Calculations with MACE-MPA-0+D3(BJ), carried out in MACE, provide the elastic constant C33, mean nearest-neighbour distance and elastic constant C13 of the 11 crystals of space group P3m1 listed in the table below.

| crystal | C33 (GPa) | mean nearest-neighbour distance (Å) | C13 (GPa) |
|---|---|---|---|
| Mg3Zn4CdO8 | 172.66 | 1.99 | 95 |
| MgZn4Cd3O8 | 175.65 | 2.01 | 89 |
| MgZnCdO3 | 206.55 | 2.01 | 80 |
| Mg3Zn2CdS6 | 108.15 | 2.39 | 44 |
| Al2CS | 190.93 | 2.02 | 33 |
| BiSbTe2 | 51.90 | 3.05 | 32 |
| Mg3Zn2CdTe6 | 76.12 | 2.73 | 30 |
| Al8Te2Se3S3 | 28.50 | 2.45 | 15 |
| LaAlTe3 | 28.19 | 2.81 | 12 |
| GaIn3Te2S2 | 37.77 | 2.63 | 12 |
| GaTlSeS | 47.69 | 2.54 | 11 |

The mean nearest-neighbour distance ranges from 1.99 Å for Mg3Zn4CdO8 to 3.05 Å for BiSbTe2. A tendency can be observed for the mean nearest-neighbour distance to be smaller in crystals whose elastic constant C13 is higher, though not without exceptions. BiSbTe2 departs from this tendency: its elastic constant C13 is higher than that of GaTlSeS (32 GPa against 11 GPa), yet its mean nearest-neighbour distance is larger (3.05 Å against 2.54 Å).